For 9 crystals that contain zinc, the volume per atom and density given here were computed at the PBE level using the unnamed code. Of the quantities listed, the mean atomic mass is the one determined by the formula and not by the calculations.

```
crystal,structure,volume per atom (Å³),density (g/cm³),mean atomic mass (u)
Zn2CdSe3,P6/mmm,32.55,4.082,80.01
ZnO4,Pm-3m,9.17,4.684,25.88
RbZn2,P6/mmm,32.11,3.727,72.08
Mg2Zn3O5,R-3m,9.94,5.427,32.47
ZnCd3O4,P4/mmm,12.82,7.555,58.33
Zn3AsN,Pm-3m,14.54,6.511,57.01
Zn3Se,ReO3 type,39.81,2.869,68.78
Sr3ZnGa2,P6/mmm,43.79,2.956,77.95
Rb3Zn,I4/mmm,64.77,2.063,80.45
```

In general, the density falls as the volume per atom rises, though not in every case. A case that does not fit is the comparison of ZnCd3O4 (volume per atom 12.82 Å³, density 7.555 g/cm³) with ZnO4 (volume per atom 9.17 Å³, density 4.684 g/cm³), where the larger volume per atom is accompanied by a higher density. Although ZnCd3O4 has the larger volume per atom, it is the denser of the two because its atoms are heavier on average, with a mean atomic mass of 58.33 u against 25.88 u for ZnO4. Density is the mean atomic mass divided by the volume per atom, so the heavier atoms account for the difference.

The densities obtained with PBE are usually slightly too low, since the calculated volumes are usually slightly larger than measured.